**Crystals of three elements and their computed Young's modulus and minimum optical phonon frequency**

We computed Young's modulus and minimum optical phonon frequency with PBEsol in the unnamed plane-wave code for 10 crystals of three elements, and the table gives the results.

| crystal | Young's modulus (GPa) | min. optical phonon at Γ (cm⁻¹) |
|---|---|---|
| Ta2NbC3 (Immm) | 550.09 | 126 |
| Sc3NbN4 (Pm-3m) | 443.21 | 228 |
| VW2Si6 (C2/m) | 410.96 | 167 |
| Si5GeN8 (I-4) | 347.50 | 218 |
| TaMoO4 (Cmmm) | 298.56 | 127 |
| Sc2AlC2 (I4/mmm) | 233.98 | 183 |
| HfCuN2 (I4_1/amd) | 220.96 | 86 |
| Sr2AlO4 (I4/mmm) | 156.55 | 123 |
| V2AgSb3 (P-4m2) | 150.49 | 76 |
| TlCu7O4 (C2/m) | 19.29 | 32 |

If you compare crystals two at a time, the one with the higher Young's modulus mostly also has the higher minimum optical phonon frequency. The tendency does not hold for Ta2NbC3 and Si5GeN8. The Young's modulus is 550.09 GPa for Ta2NbC3 and 347.50 GPa for Si5GeN8, while the minimum optical phonon frequency is 126 cm⁻¹ and 218 cm⁻¹ respectively, so the minimum optical phonon frequency of Ta2NbC3 is lower.